### Mean nearest-neighbour distance and work function for a set of films with (001) faces

This table gives calculated values of mean nearest-neighbour distance and work function for 16 films with (001) faces. The calculations were done with PBEsol in VASP.

| crystal | crystal structure | film | mean nearest-neighbour distance (Å) | work function (eV) |
|---|---|---|---|---|
| Ca2CuO3(001) | – | 12 Å, Ca at the surface | 2.054 | 2.75 |
| SrCaCuO4(001) | – | 12 Å, Ca at the surface | 2.057 | 4.52 |
| NbB(001) | – | 8 Å, Nb at the surface | 2.059 | 3.54 |
| TaC(001) | rock salt | 13.3 Å | 2.166 | 3.70 |
| Ni5Pd(001) | P2/m | 12.2 Å | 2.458 | 5.19 |
| ReTeS(001) | F-43m | 15.0 Å | 2.466 | 4.76 |
| Cu(001) | fcc | 8.9 Å | 2.493 | 4.63 |
| VWMo2(001) | – | 10 Å, V at the surface | 2.521 | 3.96 |
| TiSiGe(001) | C2/c | 10.8 Å | 2.548 | 3.97 |
| PdSb2(001) | Pa-3 | 6.5 Å | 2.561 | 4.55 |
| Ir(001) | fcc | 9.6 Å | 2.650 | 5.70 |
| PdTe2(001) | Pa-3 | 9.8 Å | 2.683 | 4.55 |
| MgAgSn(001) | – | 10 Å, Sn at the surface | 2.811 | 3.86 |
| GaIn(001) | – | 9 Å, Ga at the surface | 2.975 | 3.99 |
| In(001) | I-43d | 9.0 Å | 3.042 | 3.91 |
| KLi2(001) | – | 8 Å, Li at the surface | 3.259 | 2.76 |

Of the crystals in the table, KLi2(001) has the largest mean nearest-neighbour distance, at 3.259 Å, and Ca2CuO3(001) has the smallest, at 2.054 Å. In this table, the mean nearest-neighbour distance and the work function show no clear relation to each other.